# Computed minimum direct gap, electron affinity, mean nearest-neighbour distance and ionisation energy for single layers

The table below lists the minimum direct gap, electron affinity, mean nearest-neighbour distance and ionisation energy of 8 single layers. All values were calculated with SCAN in GPAW.

```
crystal,minimum direct gap (eV),electron affinity (eV),mean nearest-neighbour distance (Å),ionisation energy (eV)
InCuTe2,0.946,3.858,2.78,4.804
CuI,2.514,2.453,2.57,4.967
ZnAl2S4,2.171,3.347,2.25,5.325
InCuSe2,1.392,4.040,2.60,5.432
InTe,1.917,3.754,2.80,5.623
InSe,2.007,4.258,2.64,6.201
AlS,3.068,3.907,2.31,6.348
PtS2,2.328,4.497,2.38,6.683
```

The ionisation energy ranged from 4.804 eV for InCuTe2 to 6.683 eV for PtS2. Crystals with a higher ionisation energy generally also had a larger electron affinity. A comparison of ZnAl2S4 and InCuTe2 gave a contrary result: ZnAl2S4 had a higher ionisation energy (5.325 eV, against 4.804 eV for InCuTe2), but its electron affinity was smaller (3.347 eV, against 3.858 eV).